I calculated the volume per atom, formation energy and band gap of 9 crystals of three elements with r2SCAN+rVV10 in the unnamed code. The results are in the table.

```
crystal            volume per atom (Å³)  formation energy (eV/atom)  band gap (eV)
Ti3NbMn4 (Fmmm)                  13.190                     -0.1017          0.000
Ni3PtGe4 (Pm)                    13.960                     -0.3310          0.000
MgGeAs2 (I-42d)                  24.423                     -0.3445          1.255
Ta8Nb2B5 (C2/m)                  14.448                     -0.4102          0.000
BaEuSi4 (P-3m1)                  22.949                     -0.5141          0.000
In4Se3S (Pm-3m)                  24.181                     -0.5590          0.000
Rb2NiTe2 (Immm)                  33.077                     -0.7893          0.722
Hf2TaSi2 (P4/mbm)                16.968                     -0.8568          0.000
Hf3SnSe8 (P-3m1)                 25.668                     -1.2276          0.000
```

The formation energy is highest for Ti3NbMn4 (-0.1017 eV/atom) and lowest for Hf3SnSe8 (-1.2276 eV/atom). Crystals with a higher formation energy mostly have a smaller volume per atom, though not without exceptions. An exception is MgGeAs2: its formation energy is higher than that of Hf2TaSi2 (-0.3445 eV/atom against -0.8568 eV/atom), yet its volume per atom is larger (24.423 Å³ against 16.968 Å³).